### Computed ionisation energy and band gap across single layers that contain chlorine

Using GPAW and HSE06@PBE, we calculated the ionisation energy and band gap of 13 single layers that contain chlorine, and the table that follows lists them for each crystal. Before these calculations, all structures were relaxed with a different method, PBE.

| crystal | ionisation energy (eV) | band gap (eV) |
|---|---|---|
| In2NCl | 6.08 | 1.70 |
| Ga2NCl | 6.35 | 3.12 |
| SnCl2 | 7.39 | 3.24 |
| Al2NCl | 5.99 | 3.44 |
| CdSn2PbCl8 | 7.48 | 3.64 |
| Zn3Si2GeCl18 | 8.63 | 3.72 |
| Zn3SiGe2Cl18 | 8.68 | 3.77 |
| LiBiCl4 | 8.21 | 3.83 |
| ZnGeCl6 | 8.80 | 3.89 |
| CdCl2 | 9.01 | 5.18 |
| ZnSiCl6 | 8.62 | 5.28 |
| MgCdCl4 | 8.96 | 5.52 |
| YCl3 | 9.39 | 6.74 |

The ionisation energy is highest for YCl3, at 9.39 eV, and lowest for Al2NCl, at 5.99 eV. If you plot the band gap against the ionisation energy, most points follow a rising trend, so a higher ionisation energy usually means a larger band gap. You can see an exception in Ga2NCl and Al2NCl: Ga2NCl has the higher ionisation energy of the two, 6.35 eV compared with 5.99 eV, and still its band gap (3.12 eV) is smaller than that of Al2NCl (3.44 eV). Averaged over the 3 crystals that contain nitrogen, the ionisation energy comes to 6.14 eV, compared with 8.52 eV for the rest of the table.